The defect formation energy, outward shift of the neighbours and maximum shift of a host atom of 11 zinc vacancies follow, all computed in VASP with PBEsol.

| crystal | crystal structure | defect | defect formation energy (eV) | mean outward shift of neighbours (Å) | max. shift of a host atom (Å) |
|---|---|---|---|---|---|
| MgZn2Te3 | P3m1 | Zn vacancy (site 1 of 2), cell of 23 atoms | 2.383 | -0.138 | 0.35 |
| Zn3SeS2 | R3m | Zn vacancy (site 5 of 6), cell of 35 atoms | 3.584 | -0.083 | 0.23 |
| ZnCdSe2 | P-4m2 | Zn vacancy, +3% biaxial strain in the (001) plane, cell of 31 atoms | 3.254 | -0.059 | 0.12 |
| MgZn4SeS4 | R3m | Zn vacancy (site 4 of 4), cell of 29 atoms | 4.070 | -0.022 | 0.11 |
| ZnAg3 | Cu3Au type | Zn vacancy, cell of 31 atoms | 0.852 | -0.019 | 0.02 |
| MgZnSe2 | P3m1 | Zn vacancy, cell of 35 atoms | 3.639 | -0.016 | 0.29 |
| Zn3CdSeS3 | P3m1 | Zn vacancy (next to 4 S), +3% biaxial strain in the (0001) plane, cell of 31 atoms | 3.871 | 0.020 | 0.26 |
| MgZn4O5 | Imm2 | Zn vacancy (site 2 of 2), cell of 29 atoms | 5.635 | 0.195 | 0.21 |
| MgZn3O4 | Amm2 | Zn vacancy (site 1 of 2), cell of 31 atoms | 5.763 | 0.204 | 0.23 |
| Zn5CdO6 | R3 | Zn vacancy (site 1 of 3), cell of 23 atoms | 5.490 | 0.247 | 0.51 |
| MgZn5O6 | P3m1 | Zn vacancy (site 2 of 5), cell of 35 atoms | 5.495 | 0.315 | 0.49 |

Of all entries, the Zn vacancy in MgZn2Te3 shows the smallest outward shift of the neighbours, -0.138 Å, and the Zn vacancy in MgZn5O6 the largest outward shift of the neighbours, 0.315 Å. Across the table, outward shifts of the neighbours and defect formation energies mostly rise together. Exceptions exist, among them the Zn vacancy in ZnAg3 and the Zn vacancy in Zn3SeS2. The outward shift of the neighbours of the Zn vacancy in ZnAg3 is larger (-0.019 Å versus -0.083 Å), while its defect formation energy is lower (0.852 eV versus 3.584 eV). The mean outward shift of the neighbours is 0.240 Å for the 4 crystals that contain oxygen and -0.045 Å for all others.